Defect formation energy and outward shift of the neighbours across point defects in crystals that contain germanium, as calculated

The table below lists the defect formation energy and outward shift of the neighbours of 8 point defects in crystals that contain germanium, all calculated with PET-OMat-S+D3(BJ) in UPET.

| crystal | crystal structure | defect | defect formation energy (eV) | mean outward shift of neighbours (Å) |
|---|---|---|---|---|
| Si3Ge3N8 | P-6 | N vacancy (next to 3 Si), cell of 27 atoms | 4.753 | −0.06 |
| Si2GeN4 | P2_1/m | N vacancy (site 3 of 4), cell of 27 atoms | 4.305 | −0.06 |
| Si5GeN8 | Pm | N vacancy (site 1 of 8), cell of 27 atoms | 4.114 | −0.05 |
| Ti2Ge2SeS | P4mm | Ge-on-Ti antisite (next to 4 Ge, 1 S and 4 Se), cell of 24 atoms | 3.644 | 0.05 |
| TiPtGe | half-Heusler | Pt vacancy, cell of 23 atoms | 3.220 | −0.16 |
| Zn3SiGe2N6 | C2/m | Zn vacancy (site 1 of 2), cell of 35 atoms | 1.924 | 0.06 |
| Si5GeSnC5 | Cm | C vacancy (site 3 of 3), cell of 35 atoms | 0.385 | 0.01 |
| Ge5Sn3 | P3m1 | Sn-on-Ge antisite (site 3 of 5), cell of 32 atoms | 0.287 | 0.12 |

Crystals with a higher defect formation energy tend to have a smaller outward shift of the neighbours. The rule does not hold for every pair. The N vacancy in Si5GeN8 has a higher defect formation energy than the Pt vacancy in TiPtGe (4.114 eV against 3.220 eV), yet a larger outward shift of the neighbours (−0.05 Å against −0.16 Å). The largest outward shift of the neighbours in the table belongs to the Sn-on-Ge antisite in Ge5Sn3, at 0.12 Å, and the smallest outward shift of the neighbours to the Pt vacancy in TiPtGe, at −0.16 Å.

Each defect is neutral, and any atom added or removed is taken from or given to the pure element.